## Band gap and formation energy of crystals that contain oxygen

The following table gathers 16 crystals that contain oxygen, together with their band gap and formation energy as calculated at the PBEsol level in GPAW. Only the mean atomic mass stands apart here, as it is obtained from the formula and not from the calculations.

| crystal | structure | band gap (eV) | formation energy (eV/atom) | mean atomic mass (u) |
|---|---|---|---|---|
| ZnCuO2 | P-4m2 | 0.0 | -0.877 | 40.2 |
| Mg3ZnS2O2 | Cmmm | 2.2 | -1.515 | 29.3 |
| Mg4Zn3O7 | Cm | 2.5 | -2.170 | 29.0 |
| BaSrRhO4 | I4mm | 0.0 | -1.979 | 56.0 |
| NbCuO3 | Cmcm | 0.2 | -1.893 | 40.9 |
| FeCoBi2O6 | C2/m | 0.0 | -1.086 | 62.9 |
| NbAlPb2O6 | Amm2 | 1.3 | -2.199 | 63.0 |
| Cu2SiSnO6 | R3 | 0.0 | -1.402 | 37.0 |
| SrCaTiSnO6 | P4mm | 1.8 | -2.708 | 39.0 |
| NaLaZr2O6 | Amm2 | 3.4 | -3.234 | 44.0 |
| CsLaGe2O6 | P4/mmm | 0.0 | -2.064 | 51.3 |
| FeNiO2 | P4/mmm | 0.0 | -0.674 | 36.6 |
| TiCdTeO2 | P4/mmm | 0.0 | -1.459 | 64.0 |
| Ca4SbAsO | I4mm | 1.1 | -1.705 | 53.3 |
| ZrHfSn2O6 | R3m | 2.7 | -2.549 | 60.3 |
| YScAl2O6 | R3 | 4.5 | -3.241 | 28.4 |

Grouping the crystals gives the following means for the band gap: 0.1 eV for the 3 that contain copper, and 1.5 eV for the remainder. On the whole, the band gap falls as the formation energy rises: where the formation energy is higher, the band gap is usually smaller. Not every pair follows the trend. Compare Mg3ZnS2O2 and CsLaGe2O6: the formation energy is -1.515 eV/atom for Mg3ZnS2O2 and -2.064 eV/atom for CsLaGe2O6, while the band gap is 2.2 eV and 0.0 eV, so here the band gap is larger for the crystal whose formation energy is higher. Likewise, the band gap of Mg4Zn3O7, 2.5 eV, is larger than that of SrCaTiSnO6, 1.8 eV, even though the formation energy of Mg4Zn3O7 is higher (-2.170 eV/atom versus -2.708 eV/atom). The band gaps from PBEsol are usually smaller than measured band gaps.